For 8 crystals that contain cadmium I ran HSE12 calculations in VASP 6.6.1. The table gives the resulting density, volume per atom and band gap.

| crystal | density (g/cm³) | volume per atom (Å³) | band gap (eV) |
|---|---|---|---|
| GaCdAsSe (R3m) | 5.487 | 25.42 | 1.35 |
| CdAg2GeTe4 (I-42m) | 5.870 | 32.22 | 0.86 |
| AlCdAsSe (R3m) | 4.816 | 25.28 | 2.30 |
| CdAg2SnTe4 (I-42m) | 5.858 | 33.92 | 0.90 |
| Al2GaCd3As3Se3 (Cm) | 5.043 | 25.32 | 2.03 |
| HgCdTe2 (P3m1) | 6.718 | 35.11 | 0.85 |
| CdAg2SiTe4 (I-42m) | 5.703 | 31.54 | 1.40 |
| CdTe (wurtzite) | 5.672 | 35.13 | 1.85 |

The volume per atom ranges from 25.28 Å³ for AlCdAsSe to 35.13 Å³ for CdTe. A larger volume per atom tends to go with a higher density, though not in every case. One exception: CdTe has a larger volume per atom than CdAg2GeTe4, 35.13 Å³ against 32.22 Å³, but its density is lower, 5.672 g/cm³ against 5.870 g/cm³. Density follows from two numbers: the mean atomic mass and the volume per atom. Taking u over Å³ and multiplying by 1.6605 yields g/cm³.